Computed elastic constant C13, Debye temperature and density of crystals of space group P-3m1

The elastic constant C13, Debye temperature and density of 11 crystals of space group P-3m1 were determined by PET-OMat-S calculations in UPET and are presented below.

| crystal | C13 (GPa) | elastic Debye temperature (K) | density (g/cm³) |
|---|---|---|---|
| Ta2Nb | 158 | 190 | 13.8 |
| ZnNiSb2 | 51 | 239 | 7.5 |
| TaNb2C3 | 207 | 604 | 9.8 |
| CrMo3N4 | 193 | 737 | 8.5 |
| YInN2 | 79 | 504 | 6.9 |
| TaNbC | 133 | 406 | 11.2 |
| Ge3SeS2 | 44 | 321 | 4.8 |
| Zr4Al2CN | 67 | 501 | 5.4 |
| CdPb2Te2Se | 34 | 143 | 7.6 |
| Ru2W | 164 | 296 | 14.3 |
| ZrHf2WN4 | 196 | 469 | 12.1 |

- Crystals with a higher elastic constant C13 tend to have a higher density.
- This tendency is not without exceptions. Although TaNb2C3 has the higher elastic constant C13 (207 GPa against 158 GPa for Ta2Nb), its density of 9.8 g/cm³ is lower than that of Ta2Nb, 13.8 g/cm³.
- Of all entries, TaNb2C3 shows the highest elastic constant C13, 207 GPa, whereas the elastic constant C13 of CdPb2Te2Se, 34 GPa, is the lowest.
- The mean elastic constant C13 is 166 GPa for the 3 crystals that contain niobium and 104 GPa for all others.